Effective electron mass, effective hole mass and band gap for a set of crystals of four elements

Below are 7 crystals of four elements with their effective electron mass, effective hole mass and band gap. The values come from calculations with LDA, run in GPAW. The structures come from an earlier relaxation with PBE. Mean atomic mass is fixed by the formula. It is not an output of the calculations.

```json
[
  {"crystal": "Cd3Sn2PbS6 (Pm)", "electron mass (mₑ)": 0.468, "mean atomic mass (u)": 81, "hole mass (mₑ)": 0.549, "band gap (eV)": 0.41},
  {"crystal": "MgAlInS4 (Imma)", "electron mass (mₑ)": 0.360, "mean atomic mass (u)": 42, "hole mass (mₑ)": 0.806, "band gap (eV)": 1.45},
  {"crystal": "LuScBi2O6 (P3m1)", "electron mass (mₑ)": 0.389, "mean atomic mass (u)": 73, "hole mass (mₑ)": 0.500, "band gap (eV)": 1.62},
  {"crystal": "LuTaPb2O6 (R3)", "electron mass (mₑ)": 1.050, "mean atomic mass (u)": 87, "hole mass (mₑ)": 1.117, "band gap (eV)": 1.69},
  {"crystal": "ZrSiGeN4 (Pm)", "electron mass (mₑ)": 0.427, "mean atomic mass (u)": 35, "hole mass (mₑ)": 1.383, "band gap (eV)": 1.73},
  {"crystal": "Cs2CdCl3F (I4mm)", "electron mass (mₑ)": 0.512, "mean atomic mass (u)": 72, "hole mass (mₑ)": 0.935, "band gap (eV)": 2.97},
  {"crystal": "BaCaHf2O6 (P4mm)", "electron mass (mₑ)": 0.548, "mean atomic mass (u)": 63, "hole mass (mₑ)": 1.717, "band gap (eV)": 3.28}
]
```

The band gap and the effective hole mass tend to rise together. A larger band gap mostly goes with a larger effective hole mass. One exception is LuScBi2O6. It has a larger band gap than Cd3Sn2PbS6 (1.62 eV against 0.41 eV), but a smaller effective hole mass (0.500 mₑ against 0.549 mₑ). The effective hole mass ranges from 0.500 mₑ for LuScBi2O6 to 1.717 mₑ for BaCaHf2O6.

The band gaps here use LDA. They are usually smaller than measured values.